**Gap between filled and empty levels and outward shift of the neighbours in point defects in crystals that contain titanium**

Below are 11 point defects in crystals that contain titanium. For each, the table gives gap between filled and empty levels and outward shift of the neighbours, calculated with LDA in the unnamed plane-wave code.

```json
[
  {"crystal": "Zr2HfTiO8", "crystal structure": "I-4", "defect": "Hf vacancy, cell of 47 atoms", "gap between filled and empty levels (eV)": 0.0, "mean outward shift of neighbours (Å)": 0.13},
  {"crystal": "TiSnS4", "crystal structure": "I-4", "defect": "Sn vacancy, cell of 29 atoms", "gap between filled and empty levels (eV)": 0.7, "mean outward shift of neighbours (Å)": -0.89},
  {"crystal": "TiO2", "crystal structure": "P4_2/mnm", "defect": "O vacancy, cell of 23 atoms", "gap between filled and empty levels (eV)": 0.0, "mean outward shift of neighbours (Å)": 0.33},
  {"crystal": "BaSrTiSnO6", "crystal structure": "Pmm2", "defect": "O vacancy (next to 1 Ti), cell of 29 atoms", "gap between filled and empty levels (eV)": 0.0, "mean outward shift of neighbours (Å)": 0.27},
  {"crystal": "BaTiO3", "crystal structure": "Amm2", "defect": "Ti vacancy, +2.4% biaxial strain in the (001) plane, cell of 29 atoms", "gap between filled and empty levels (eV)": 0.0, "mean outward shift of neighbours (Å)": 0.20},
  {"crystal": "Ba3TiO5", "crystal structure": "I4/mcm", "defect": "Ti vacancy, cell of 35 atoms", "gap between filled and empty levels (eV)": 0.0, "mean outward shift of neighbours (Å)": 0.16},
  {"crystal": "Ba2ZrTiO6", "crystal structure": "P4mm", "defect": "Ti vacancy, cell of 39 atoms", "gap between filled and empty levels (eV)": 0.0, "mean outward shift of neighbours (Å)": 0.14},
  {"crystal": "Ba2TiSnO6", "crystal structure": "Fm-3m", "defect": "Sn-on-Ti antisite, cell of 40 atoms", "gap between filled and empty levels (eV)": 2.9, "mean outward shift of neighbours (Å)": 0.06},
  {"crystal": "Hf3Ti3N4O6", "crystal structure": "Amm2", "defect": "Hf-on-Ti antisite (next to 2 N and 4 O), cell of 48 atoms", "gap between filled and empty levels (eV)": 2.0, "mean outward shift of neighbours (Å)": 0.08},
  {"crystal": "ZrTi3O8", "crystal structure": "Cmmm", "defect": "Zr-on-Ti antisite (site 1 of 2), cell of 48 atoms", "gap between filled and empty levels (eV)": 2.0, "mean outward shift of neighbours (Å)": 0.10},
  {"crystal": "LiTiPO5", "crystal structure": "Pnma", "defect": "Li vacancy, cell of 31 atoms", "gap between filled and empty levels (eV)": 0.0, "mean outward shift of neighbours (Å)": 0.10}
]
```

Outward shift of the neighbours spans from -0.89 Å for the Sn vacancy in TiSnS4 to 0.33 Å for the O vacancy in TiO2. So the O vacancy in TiO2 has the largest outward shift of the neighbours and the Sn vacancy in TiSnS4 the smallest outward shift of the neighbours. Gap between filled and empty levels and outward shift of the neighbours tend to move in opposite directions. Where the gap between filled and empty levels is larger, the outward shift of the neighbours is mostly smaller. Not every crystal fits. The Hf-on-Ti antisite in Hf3Ti3N4O6 has a larger gap between filled and empty levels than the Sn vacancy in TiSnS4 (2.0 eV against 0.7 eV), but a larger outward shift of the neighbours (0.08 Å against -0.89 Å). Group the crystals by whether they contain tin. There are 3 that do, with a mean outward shift of the neighbours of -0.19 Å. The others have a mean of 0.15 Å.